**On the minimum direct gaps of crystals of two elements**

Calculations with GFN1-xTB in tblite 0.8.0 were made for 7 crystals of two elements, and the minimum direct gaps obtained from them are listed below. Relaxation of the crystal structures had been carried out earlier, with r2SCAN. The mean atomic mass listed in the table followed from the formula alone, not from the calculations.

\begin{tabular}{lrrr}
\hline
crystal & structure & minimum direct gap (eV) & mean atomic mass (u) \\
\hline
Si7Sn & R3m & 0.76 & 39.4 \\
Si13Ge & Cm & 0.59 & 31.3 \\
Si7Ge & R3m & 0.99 & 33.7 \\
SiC & P6\_3mc & 3.02 & 20.0 \\
Si7Ge & C2/m & 0.51 & 33.7 \\
Si3Ge2 & Imm2 & 0.22 & 45.9 \\
SiC & R3m & 3.01 & 20.0 \\
\hline
\end{tabular}

The largest minimum direct gap in the table was that of SiC (P6_3mc), 3.02 eV, and the smallest was that of Si3Ge2, 0.22 eV. As a tendency, the mean atomic mass decreased across the table as the minimum direct gap increased. An exception was found in Si7Sn and Si7Ge (C2/m). Although the minimum direct gap was larger for Si7Sn (0.76 eV) than for Si7Ge (C2/m) (0.51 eV), the mean atomic mass of Si7Sn was higher: 39.4 u against 33.7 u. The mean minimum direct gap was 0.58 eV for the 4 crystals that contain germanium and 2.26 eV for the others.